Here are 11 crystals that contain nickel with their shear modulus and elastic constant C11, calculated with PET-OMat-S using UPET 0.3.1. Keep in mind that the mean atomic mass comes from the formula, not from the calculations.

| crystal | structure | mean atomic mass (u) | shear modulus (GPa) | C11 (GPa) |
|---|---|---|---|---|
| CoNiPdIrSi8 | R3m | 53.41 | 38.8 | 206 |
| Al2CoNi | Heusler | 42.90 | 65.5 | 193 |
| ScNi2 | cubic Laves | 54.11 | 64.9 | 208 |
| Co5Ni4Pt | P3m1 | 72.45 | 90.9 | 344 |
| Ni3RuSi2 | P-3m1 | 55.55 | 66.6 | 370 |
| CoNi4Si10 | R-3m | 38.30 | 44.7 | 211 |
| Ni3Ru | R-3m | 69.29 | 101.6 | 381 |
| CoNi4Pd2Pt | P4mm | 87.70 | 77.3 | 253 |
| CaZrNi6B | P4mm | 54.92 | 41.9 | 205 |
| Co3NiCu3Hg | P-6m2 | 78.34 | 51.9 | 226 |
| NiAg | WC type | 83.28 | 50.7 | 213 |

Looking at elastic constant C11, Ni3Ru comes out highest at 381 GPa and Al2CoNi lowest at 193 GPa. On the whole, the elastic constant C11 rises with the shear modulus in this table. Al2CoNi doesn't follow this. Its shear modulus is higher than that of CoNi4Si10 (65.5 GPa against 44.7 GPa), yet its elastic constant C11, 193 GPa, is lower than the 211 GPa of CoNi4Si10.

Keep in mind that some of these crystals exist only on paper, and the calculations say nothing about whether each one can be made.